For 6 crystals that contain manganese, the maximum atomic spin moments were calculated with mBEEF using VASP, and the results are given below. The crystal structures had been relaxed with r2SCAN before these calculations. The mean atomic mass in the table is not a calculated result but follows directly from the formula.

```
crystal  structure  max. spin moment of an atom (μB)  mean atomic mass (u)
SrMnO2      P4/mmm                               2.8                  43.6
MnAlCo2    Heusler                               3.0                  49.9
MnAlCo2   P4_2/mmc                               3.2                  49.9
MnAlCo2     P4/mmm                               3.2                  49.9
MnAlCo2      Pm-3m                               3.3                  49.9
Mn3Pb         P4mm                               4.0                  93.0
```

The largest maximum atomic spin moment belongs to Mn3Pb, at 4.0 μB, while SrMnO2 has the smallest, at 2.8 μB. Crystals with a higher mean atomic mass mostly have a larger maximum atomic spin moment as well.